The table lists the mean nearest-neighbour distance, elastic constant C33 and transverse speed of sound of 19 crystals of space group P3m1, calculated with PBEsol in SIESTA 5.4.2.

| crystal | mean nearest-neighbour distance (Å) | C33 (GPa) | transverse speed of sound (km/s) |
|---|---|---|---|
| MgZnO2 | 1.98 | 137 | 3.0 |
| YGaN2 | 2.03 | 176 | 2.7 |
| MgSnN2 | 2.06 | 190 | 3.3 |
| LuYO3 | 2.24 | 191 | 2.5 |
| ZnHgS2 | 2.37 | 122 | 1.7 |
| ZnHg2S3 | 2.42 | 120 | 1.5 |
| Zn2TeSe | 2.51 | 112 | 2.0 |
| Si2Pb | 2.52 | 113 | 2.4 |
| CdHgS2 | 2.52 | 91 | 1.5 |
| CdHgSeS | 2.56 | 84 | 1.4 |
| In3AsP2 | 2.57 | 116 | 2.5 |
| Hg4TeS3 | 2.59 | 82 | 1.2 |
| Cd8Te4SeS3 | 2.60 | 86 | 1.5 |
| Hg2TeS | 2.62 | 79 | 1.3 |
| Cd8Te4Se3S | 2.63 | 80 | 1.5 |
| GaInSb2 | 2.71 | 95 | 2.0 |
| HgCdTe2 | 2.82 | 75 | 1.4 |
| LiYTeSe | 2.88 | 73 | 2.2 |
| MgSnPbTe3 | 3.09 | 66 | 1.9 |

The elastic constant C33 ranges from 66 GPa for MgSnPbTe3 to 191 GPa for LuYO3. Where the mean nearest-neighbour distance is larger, the elastic constant C33 is mostly lower. Counter to this tendency, the elastic constant C33 of GaInSb2 (95 GPa) is higher than that of Hg4TeS3 (82 GPa), even though the mean nearest-neighbour distance of GaInSb2 is larger (2.71 Å vs 2.59 Å). For the 8 crystals that contain tellurium, the mean elastic constant C33 comes to 82 GPa. The remaining crystals average 130 GPa.